The mean nearest-neighbour distance, bulk modulus, transverse speed of sound and Poisson's ratio of crystals of four elements

The table below lists the mean nearest-neighbour distance, bulk modulus, transverse speed of sound and Poisson's ratio of 17 crystals of four elements, all calculated with PBEsol in the unnamed code.

```
crystal             mean nearest-neighbour distance (Å)  bulk modulus (GPa)  transverse speed of sound (km/s)  Poisson's ratio
Mg2Zn2Te3Se (R3m)                                  2.62                  44                               1.9             0.33
ZnHg3Te2Se2 (Cm)                                   2.61                  48                               1.5             0.35
Ag2HgSiTe4 (I-42m)                                 2.63                  48                               1.5             0.36
LiAl3Ag2Te6 (P31m)                                 2.73                  50                               1.7             0.35
Ga3InAs2P2 (Pm)                                    2.40                  72                               2.9             0.26
Al2Ga3SbP4 (R3m)                                   2.38                  74                               3.2             0.27
AlGa2As2P (P3m1)                                   2.41                  75                               3.2             0.25
Ga5AsP3N (R3m)                                     2.24                  88                               3.1             0.28
NiCuPd2Sn4 (C2/m)                                  2.59                 116                               2.0             0.36
TaNbBi2O8 (P2)                                     2.00                 130                               2.6             0.31
Zr3HfAl2C2 (P3m1)                                  2.45                 135                               3.9             0.20
AlInCu2O4 (P-3m1)                                  1.89                 152                               2.9             0.35
TiV3Al2C2 (P3m1)                                   2.19                 174                               5.3             0.19
Sc4GaInN6 (Pm)                                     2.20                 205                               4.6             0.26
HfTi3CN3 (P4mm)                                    2.09                 275                               5.0             0.22
TaVMoC2 (R3m)                                      2.10                 286                               3.8             0.28
TaW2Mo2C5 (P-6m2)                                  2.18                 372                               4.4             0.23
```

No crystal in the table exceeds the mean nearest-neighbour distance of LiAl3Ag2Te6, at 2.73 Å, and none falls below that of AlInCu2O4, at 1.89 Å. There is a clear tendency here for a higher bulk modulus to come with a smaller mean nearest-neighbour distance. Not every crystal fits. Sc4GaInN6 has a bulk modulus of 205 GPa and TaNbBi2O8 one of 130 GPa, so the bulk modulus of Sc4GaInN6 is higher. Yet the mean nearest-neighbour distance of Sc4GaInN6 is larger: 2.20 Å against 2.00 Å.